The table lists transverse speed of sound, volume per atom and density for 10 crystals that contain chromium, calculated with PBEsol in Quantum ESPRESSO.

| crystal | structure | transverse speed of sound (km/s) | volume per atom (Å³) | density (g/cm³) |
|---|---|---|---|---|
| CrW3 | Fm-3m | 2.90 | 14.647 | 17.1 |
| CrW | CsCl type | 3.08 | 13.426 | 14.6 |
| Cr3W | Fm-3m | 3.38 | 12.357 | 11.4 |
| CrMo | CsCl type | 3.60 | 13.269 | 9.3 |
| VCr3 | Fm-3m | 3.80 | 11.496 | 7.5 |
| Cr3GaO | Pm-3m | 4.07 | 10.809 | 7.4 |
| CrN | rock salt | 3.83 | 8.328 | 6.6 |
| CrN | I4/mmm | 4.68 | 8.437 | 6.5 |
| Cr3AlN | Pm-3m | 4.45 | 10.819 | 6.0 |
| SrCrO3 | cubic perovskite | 4.45 | 10.824 | 5.8 |

The transverse speed of sound tends to fall as the density rises, with some exceptions. The comparison between CrN (I4/mmm) and SrCrO3 breaks the pattern. The density is 6.5 g/cm³ for CrN (I4/mmm) and 5.8 g/cm³ for SrCrO3, but the transverse speed of sound of CrN (I4/mmm), 4.68 km/s, is higher than the 4.45 km/s found for SrCrO3.

CrN (rock salt) (density 6.6 g/cm³, transverse speed of sound 3.83 km/s) and CrN (I4/mmm) (density 6.5 g/cm³, transverse speed of sound 4.68 km/s) match in density but not in transverse speed of sound. CrN (I4/mmm) has the highest transverse speed of sound (4.68 km/s), CrW3 the lowest (2.90 km/s).